### Calculated minimum direct gap and mean nearest-neighbour distance for crystals that contain sulfur

This record gives calculated minimum direct gap and mean nearest-neighbour distance for 14 crystals that contain sulfur. The calculations were run in VASP with r2SCAN+D3(BJ).

```
crystal            minimum direct gap (eV)  mean nearest-neighbour distance (Å)
TiSn2Se5S (P3m1)                     0.467                               2.6298
Zr2TiSe5S (Cm)                       0.505                               2.5765
Pt4Se5S3 (P3m1)                      0.693                               2.4639
NbS3 (P-1)                           0.790                               2.2435
In4TeSe2S (Cm)                       0.843                               2.6286
Sb4Se3S3 (Pmn2_1)                    1.315                               2.5614
WMoSe3S (Pm)                         1.389                               2.4648
Mo4Se3S5 (Cm)                        1.467                               2.4290
CuH4C5SN3 (P2_1)                     1.470                               1.2285
Al4Te2SeS (P3m1)                     1.751                               2.5137
GaS (P-6m2)                          2.256                               2.3255
SiS2 (CdI2 type)                     2.348                               2.2991
BeS (zinc blende)                    6.241                               2.0988
SF6 (Im-3m)                          7.042                               1.5768
```

In most cases, the crystals with the larger mean nearest-neighbour distance showed the smaller minimum direct gap. Against the tendency, Al4Te2SeS shows a larger mean nearest-neighbour distance than NbS3 (2.5137 Å vs. 2.2435 Å), while its minimum direct gap is larger (1.751 eV vs. 0.790 eV).